### Mean nearest-neighbour distance, minimum direct gap and ionisation energy computed for a set of films with (100) faces

The mean nearest-neighbour distance, minimum direct gap and ionisation energy of 13 films with (100) faces were computed at the r2SCAN level with the unnamed code. The table below collects the results.

```json
[
  {"crystal": "TaBO4(100)", "crystal structure": "I4_1/amd", "film": "9.3 Å", "mean nearest-neighbour distance (Å)": 1.56, "minimum direct gap (eV)": 3.6, "ionisation energy (eV)": 7.578},
  {"crystal": "SiO2(100)", "crystal structure": "P4_32_12", "film": "7.5 Å", "mean nearest-neighbour distance (Å)": 1.61, "minimum direct gap (eV)": 6.5, "ionisation energy (eV)": 8.265},
  {"crystal": "SiGeO4(100)", "crystal structure": "C2/m", "film": "4.4 Å", "mean nearest-neighbour distance (Å)": 1.76, "minimum direct gap (eV)": 0.7, "ionisation energy (eV)": 6.685},
  {"crystal": "KAlF4(100)", "crystal structure": "–", "film": "7 Å, F at the surface", "mean nearest-neighbour distance (Å)": 1.84, "minimum direct gap (eV)": 7.5, "ionisation energy (eV)": 9.501},
  {"crystal": "Mg2SnO4(100)", "crystal structure": "Pbam", "film": "7.8 Å", "mean nearest-neighbour distance (Å)": 1.98, "minimum direct gap (eV)": 2.4, "ionisation energy (eV)": 6.817},
  {"crystal": "Mg2SbN3(100)", "crystal structure": "Cmc2_1", "film": "15.4 Å", "mean nearest-neighbour distance (Å)": 2.00, "minimum direct gap (eV)": 2.0, "ionisation energy (eV)": 5.056},
  {"crystal": "HfO2(100)", "crystal structure": "P4_2/nmc", "film": "7.2 Å", "mean nearest-neighbour distance (Å)": 2.01, "minimum direct gap (eV)": 4.4, "ionisation energy (eV)": 6.131},
  {"crystal": "Sr2TiSnO6(100)", "crystal structure": "I4/m", "film": "11.3 Å", "mean nearest-neighbour distance (Å)": 2.05, "minimum direct gap (eV)": 3.3, "ionisation energy (eV)": 6.535},
  {"crystal": "Li2MgZrO4(100)", "crystal structure": "I-4m2", "film": "10.5 Å", "mean nearest-neighbour distance (Å)": 2.06, "minimum direct gap (eV)": 3.7, "ionisation energy (eV)": 5.442},
  {"crystal": "Y2O3(100)", "crystal structure": "–", "film": "11 Å, O at the surface", "mean nearest-neighbour distance (Å)": 2.22, "minimum direct gap (eV)": 4.1, "ionisation energy (eV)": 5.373},
  {"crystal": "CuSbS2(100)", "crystal structure": "Pnma", "film": "12.0 Å", "mean nearest-neighbour distance (Å)": 2.34, "minimum direct gap (eV)": 0.6, "ionisation energy (eV)": 5.103},
  {"crystal": "LaBiTeO2(100)", "crystal structure": "I4mm", "film": "6.1 Å", "mean nearest-neighbour distance (Å)": 2.45, "minimum direct gap (eV)": 0.4, "ionisation energy (eV)": 4.605},
  {"crystal": "K2Na3Cl5(100)", "crystal structure": "I4/mmm", "film": "8.4 Å", "mean nearest-neighbour distance (Å)": 2.82, "minimum direct gap (eV)": 5.1, "ionisation energy (eV)": 6.296}
]
```

Of all entries, the mean nearest-neighbour distance of K2Na3Cl5(100) was largest (2.82 Å), and that of TaBO4(100) was smallest (1.56 Å). As a tendency, the mean nearest-neighbour distance was smaller for crystals with a higher ionisation energy. K2Na3Cl5(100) was an exception when compared with Mg2SbN3(100). Its ionisation energy was higher, 6.296 eV against 5.056 eV, and yet its mean nearest-neighbour distance was larger, 2.82 Å against 2.00 Å.